## Table of films with (100) faces with computed ionisation energy and mean nearest-neighbour distance

We computed ionisation energy and mean nearest-neighbour distance with PBEsol in VASP for 10 films with (100) faces, and the table gives the results.

```
crystal,crystal structure,film,ionisation energy (eV),mean nearest-neighbour distance (Å)
TiO2(100),I4_1/amd,7.5 Å,7.207,1.85
Ga2InSb2P(100),I-4m2,8.5 Å,4.455,2.53
LiSbTe2(100),P-42_1m,11.0 Å,4.944,2.91
KCdSb(100),P4/nmm,19.2 Å,3.258,3.09
NaNO2(100),Imm2,3.5 Å,5.803,1.52
Al5SbAs4(100),I-4m2,8.2 Å,5.009,2.46
BiSbSe3(100),Pnma,17.4 Å,5.248,2.72
Ga2AsP(100),Pmn2_1,3.9 Å,5.398,2.32
Al2Ga3As5(100),I-4m2,4.0 Å,5.413,2.40
LiCuO2(100),C2/m,12.5 Å,6.039,1.89
```

The highest ionisation energy in the table belongs to TiO2(100) (7.207 eV), the lowest to KCdSb(100) (3.258 eV). If you compare crystals two at a time, the one with the larger mean nearest-neighbour distance mostly has the lower ionisation energy. The tendency does not hold for TiO2(100) and NaNO2(100). The mean nearest-neighbour distance is 1.85 Å for TiO2(100) and 1.52 Å for NaNO2(100), while the ionisation energy is 7.207 eV and 5.803 eV respectively, so the ionisation energy of TiO2(100) is higher. A mean ionisation energy of 6.350 eV holds for the 3 crystals that contain oxygen, while the rest average 4.818 eV.